## Maximum shift of a host atom, defect formation energy and maximum atomic spin moment calculated for point defects in crystals that contain gallium

The table contains 10 point defects in crystals that contain gallium together with their maximum shift of a host atom, defect formation energy and maximum atomic spin moment, which were calculated with PBEsol in the unnamed code.

\begin{tabular}{lrrrrr}
\hline
crystal & crystal structure & defect & max. shift of a host atom (Å) & defect formation energy (eV) & max. spin moment of an atom (μB) \\
\hline
GaAlN2 & R3m & N vacancy (next to 3 Al and 1 Ga), cell of 27 atoms & 0.1 & 5.303 & 0.05 \\
MgGa2GeN4 & I-4 & Mg vacancy, cell of 39 atoms & 0.1 & 6.526 & 0.28 \\
GaMo4S8 & F-43m & Mo vacancy, cell of 25 atoms & 0.2 & 2.927 & 0.00 \\
Lu3GaO6 & R-3 & Ga vacancy (site 2 of 2), cell of 39 atoms & 0.2 & 9.100 & 0.23 \\
GaInCu2O4 & P-3m1 & Ga vacancy, cell of 31 atoms & 0.2 & 6.392 & 0.21 \\
Mg2Al3GaO8 & R-3m & Al vacancy, cell of 27 atoms & 0.3 & 12.103 & 0.46 \\
GaMo4Se4S4 & Cm & Mo vacancy (next to 3 Mo, 3 S and 3 Se), cell of 25 atoms & 0.3 & 2.610 & 0.17 \\
Al2Ga3SbAs4 & R3m & Sb-on-Ga antisite (site 1 of 3), cell of 30 atoms & 0.3 & 2.214 & 0.00 \\
AlGa2InO6 & Cm & Ga vacancy (6-fold site), cell of 29 atoms & 0.7 & 9.096 & 0.53 \\
AlGaInP3 & C2 & In vacancy (site 2 of 2), cell of 35 atoms & 0.8 & 3.222 & 0.17 \\
\hline
\end{tabular}

I found that a larger maximum atomic spin moment usually went together with a higher defect formation energy. This did not hold for the Mo vacancy in GaMo4Se4S4 and the N vacancy in GaAlN2. The maximum atomic spin moment of the Mo vacancy in GaMo4Se4S4 was larger, 0.17 μB against 0.05 μB, yet its defect formation energy was lower, 2.610 eV against 5.303 eV. The 4 crystals that contain oxygen had a mean maximum atomic spin moment of 0.36 μB, while the mean for the remaining crystals was 0.11 μB. The defect energies were for neutral defects, with atoms exchanged with the pure elements.